Table of band gap, formation energy and mean nearest-neighbour distance for crystals that contain boron

What follows are calculated band gap, formation energy and mean nearest-neighbour distance for 11 crystals that contain boron. I did the calculations in VASP 6.6.1 at the r2SCAN+D3(BJ) level.

\begin{tabular}{lrrrr}
\hline
crystal & structure & band gap (eV) & formation energy (eV/atom) & mean nearest-neighbour distance (Å) \\
\hline
BSb & zinc blende & 0.9 & 0.3111 & 2.2664 \\
AlBP2 & P3m1 & 0.7 & -0.2907 & 2.0798 \\
InB2N3 & P-6m2 & 0.0 & 0.0336 & 1.7696 \\
B5SbN6 & P-6m2 & 0.0 & 0.6207 & 1.6463 \\
InB5N6 & P3m1 & 0.0 & -0.6786 & 1.6177 \\
AlB4As2N3 & Cm & 0.9 & -0.3941 & 1.5893 \\
InB5P2N4 & Amm2 & 0.0 & 0.0505 & 1.5827 \\
GaB3PN3 & Pmm2 & 1.8 & -0.4573 & 1.5462 \\
GaB3N4 & Imm2 & 1.9 & -0.7407 & 1.5010 \\
AlB5N6 & P-62m & 4.5 & -1.2374 & 1.4825 \\
AlB7N8 & Fmm2 & 4.3 & -1.2061 & 1.4713 \\
\hline
\end{tabular}

I get the largest mean nearest-neighbour distance for BSb (2.2664 Å) and the smallest mean nearest-neighbour distance for AlB7N8 (1.4713 Å). As far as I can see, formation energy and mean nearest-neighbour distance tend to rise together here. An exception I noticed is B5SbN6: its formation energy of 0.6207 eV/atom is above the −0.2907 eV/atom of AlBP2, but its mean nearest-neighbour distance, 1.6463 Å, is smaller than the 2.0798 Å I get for AlBP2.